**Computed formation energy and minimum direct gap of crystals that contain strontium**

The table lists 10 crystals that contain strontium. For each one it gives the formation energy and minimum direct gap. All values were calculated with BEEF-vdW in VASP.

| crystal | structure | formation energy (eV/atom) | minimum direct gap (eV) |
|---|---|---|---|
| BaSrCu2S2F2 | P4mm | -2.16 | 1.7 |
| BaSrO4 | Cmmm | -1.98 | 3.0 |
| Sr2SiO4 | I4/mmm | -2.86 | 4.7 |
| Sr2PbO4 | I4/mmm | -2.06 | 1.5 |
| Sr2SnO4 | I4/mmm | -2.47 | 2.9 |
| BaSrZr2O6 | R3m | -3.37 | 3.3 |
| SrMg2As2 | P-3m1 | -0.96 | 1.6 |
| Sr2Sb2S3O2 | C2/m | -1.64 | 1.3 |
| Sr2NbAlO6 | Fm-3m | -3.09 | 3.0 |
| SrBiAsO6 | P312 | -1.59 | 1.6 |

The formation energy ranges from -3.37 eV/atom for BaSrZr2O6 up to -0.96 eV/atom for SrMg2As2. In most cases, the crystal with the higher formation energy has the smaller minimum direct gap.

The tendency does not hold for BaSrO4 and BaSrCu2S2F2. With -1.98 eV/atom against -2.16 eV/atom, BaSrO4 has the higher formation energy, but with 3.0 eV against 1.7 eV, its minimum direct gap is larger. The same happens with SrMg2As2 and Sr2Sb2S3O2. Of the two, SrMg2As2 has the higher formation energy (-0.96 eV/atom against -1.64 eV/atom). Its minimum direct gap, though, is larger: 1.6 eV against 1.3 eV.